Formation energy, density of states near the Fermi level and volume per atom for crystals that contain platinum

This table holds calculated formation energy, density of states near the Fermi level and volume per atom for 7 crystals that contain platinum. The method was SCAN, and the program was GPAW. Mean atomic mass is a property of the formula, not an output of the calculations.

| crystal | structure | formation energy (eV/atom) | DOS within 0.2 eV of the Fermi level (states/eV per atom) | volume per atom (Å³) | mean atomic mass (u) |
|---|---|---|---|---|---|
| Mg2Pt | antifluorite | -0.803 | 0.3 | 19.8 | 81.23 |
| In2Pt | antifluorite | -0.686 | 0.4 | 21.2 | 141.57 |
| Al2CuPt | P3m1 | -0.347 | 0.4 | 14.4 | 78.15 |
| FePt | CsCl type | -0.291 | 1.0 | 13.9 | 125.46 |
| PtPb2 | fluorite | -0.234 | 0.4 | 25.0 | 203.16 |
| TaPtRu2 | Heusler | -0.118 | 1.2 | 14.9 | 144.54 |
| PtBi | CsCl type | 0.079 | 0.4 | 20.9 | 202.03 |

Of all entries, PtPb2 shows the largest volume per atom, 25.0 Å³. At the other end is FePt, with 13.9 Å³. A larger volume per atom usually goes with a higher mean atomic mass in this table. Mg2Pt goes against this. Its volume per atom is larger than that of FePt (19.8 Å³ against 13.9 Å³). Yet its mean atomic mass is lower (81.23 u against 125.46 u). In2Pt and PtBi have nearly the same volume per atom, 21.2 Å³ and 20.9 Å³. Their mean atomic mass differs clearly: 141.57 u against 202.03 u.